Collected here are 9 crystals of space group R-3m that contain carbon together with their mean nearest-neighbour distance, density and density of states near the Fermi level, as calculated in VASP 6.6.1 with r2SCAN. The mean atomic mass listed here follows from the formula and is not an outcome of the calculations.

| crystal | mean nearest-neighbour distance (Å) | mean atomic mass (u) | density (g/cm³) | DOS within 0.2 eV of the Fermi level (states/eV per atom) |
|---|---|---|---|---|
| Ti5C2N3 | 2.128 | 31 | 5.2 | 0.31 |
| Zr5C2N3 | 2.305 | 52 | 6.9 | 0.24 |
| Zr2Nb2MoC5 | 2.258 | 52 | 7.4 | 0.32 |
| ZrTaC2 | 2.269 | 74 | 10.2 | 0.27 |
| Hf2Mo2CN3 | 2.207 | 75 | 11.4 | 0.44 |
| ZrHf3C4 | 2.323 | 84 | 11.1 | 0.12 |
| Hf5C2N3 | 2.265 | 96 | 13.4 | 0.21 |
| Hf5CN4 | 2.256 | 96 | 13.7 | 0.29 |
| Ta5Al2C3 | 2.320 | 99 | 12.1 | 0.17 |

On the whole, the density of states near the Fermi level is lower where the mean nearest-neighbour distance is larger, although the rule is not strict. Not every pair fits, however. Compared with Hf5C2N3, Zr5C2N3 has the larger mean nearest-neighbour distance, 2.305 Å against 2.265 Å, and still its density of states near the Fermi level of 0.24 states/eV per atom is higher than the 0.21 states/eV per atom of Hf5C2N3.